For 9 crystals that contain gallium, the volume per atom, band gap and minimum optical phonon frequency were calculated with r2SCAN, using VASP, and are given in the following table. No calculation enters the mean atomic mass, which is given by the formula of each crystal.

```
crystal    structure  volume per atom (Å³)  mean atomic mass (u)  band gap (eV)  min. optical phonon at Γ (cm⁻¹)
GaIn2Sb3       I-4m2                33.078                   111            0.0                               41
Ga2HgSe4         I-4                26.164                    94            1.4                               47
GaIn3As3N       Pmm2                23.334                    82            0.0                              −66
Ga3AsP2         Imm2                21.018                    58            1.7                               93
GaCd3N         Pm-3m                19.395                    84            0.0                              −43
ScGaPt2      Heusler                16.151                   126            0.0                               58
GaIn3N4           Pm                14.513                    59            0.4                               86
ScGaIn2N4       P3m1                14.309                    50            1.0                               70
Sc2GaInO6      P-3m1                12.281                    37            2.7                               83
```

A higher mean atomic mass goes, as a rule, with a larger volume per atom. A counterexample is provided by ScGaPt2 and GaIn3As3N. The mean atomic mass is 126 u for ScGaPt2 and 82 u for GaIn3As3N, so that of ScGaPt2 is higher. The volume per atom is 16.151 Å³ for ScGaPt2 and 23.334 Å³ for GaIn3As3N, so that of ScGaPt2 is smaller. Averaged over the 3 crystals that contain scandium, the volume per atom is 14.247 Å³, compared with 22.917 Å³ for the others.

Imaginary phonon frequencies are listed as negative values in the table. Where such a value occurs, the structure is unstable in this form.